For 12 crystals that contain platinum, I give the band gaps below. These are calculated values, obtained with PBE0@PBE as implemented in GPAW. I used structures that had already been relaxed with PBE. The column for mean atomic mass is derived from each formula, not computed.

```
crystal        structure  mean atomic mass (u)  band gap (eV)
Rb2PtF6            P-3m1                 53.33            5.5
Rb4PdPtF12          R-3m                 48.41            4.6
Cs4PdPtF12          R-3m                 58.95            4.6
K4PdPtF12           R-3m                 38.10            4.5
CaMgPt3O8            R3m                 59.82            3.9
CaZnPt3O8            R3m                 62.98            3.9
Ca2Pt3O8            R-3m                 61.03            3.5
Pt3PO4F3              R3                 67.02            2.8
Cs2PtI3Cl3           R3m                105.33            2.7
CaPt3PbO8            R3m                 73.89            2.5
PtS             P4_2/mmc                113.57            2.3
HfPtSi      half-Heusler                133.89            2.1
```

Where the mean atomic mass is higher, the band gap is usually smaller. Compare Rb2PtF6 with K4PdPtF12: Rb2PtF6 has the higher mean atomic mass (53.33 u versus 38.10 u), but a band gap (5.5 eV) that is larger than that of K4PdPtF12 (4.5 eV). The crystals that contain fluorine, 5 in number, average 4.4 eV in band gap, while the rest average 3.0 eV. A calculation like this cannot tell me whether all of these crystals can be made. Some of them are known only on paper.